Calculated volume per atom, elastic constant C33, elastic constant C12 and elastic constant C13 of crystals of space group P4/mmm

The table lists the volume per atom, elastic constant C33, elastic constant C12 and elastic constant C13 of 12 crystals of space group P4/mmm. All values were calculated with PET-OMAD-S in UPET 0.3.1.

| crystal | volume per atom (Å³) | C33 (GPa) | C12 (GPa) | C13 (GPa) |
|---|---|---|---|---|
| AlRh2Mo | 13.69 | 328.00 | 109.7 | 175.7 |
| LiZnPt2 | 13.12 | 212.11 | 127.3 | 129.2 |
| ZrTaC2 | 11.70 | 604.13 | 220.3 | 97.6 |
| GaAgTeSe | 21.99 | 131.08 | 84.2 | 34.5 |
| Na2Li4HgPb | 20.41 | 33.85 | 2.1 | 15.4 |
| Al2CuIr | 13.14 | 193.66 | 122.3 | 148.9 |
| Co2NiSi3 | 10.58 | 224.56 | 226.7 | 213.3 |
| TiTa2Al | 16.77 | 218.85 | 164.9 | 117.5 |
| LaY4Mg5 | 27.21 | 45.84 | 34.1 | 35.4 |
| LiSb | 20.97 | 58.65 | 11.1 | 19.4 |
| Ti5Ru4W | 14.38 | 360.04 | 128.9 | 120.3 |
| TaCu2Ir | 13.70 | 290.85 | 250.3 | 159.8 |

Co2NiSi3 has the highest elastic constant C13 in the table, at 213.3 GPa. Na2Li4HgPb has the lowest, at 15.4 GPa. The table shows a tendency. The elastic constant C13 mostly falls as the volume per atom grows. TaCu2Ir and ZrTaC2 go against this tendency. The volume per atom of TaCu2Ir is larger, at 13.70 Å³ against 11.70 Å³. Yet its elastic constant C13 is higher, at 159.8 GPa against 97.6 GPa. The 3 crystals that contain lithium have a mean elastic constant C13 of 54.7 GPa. The remaining crystals have a mean of 122.6 GPa.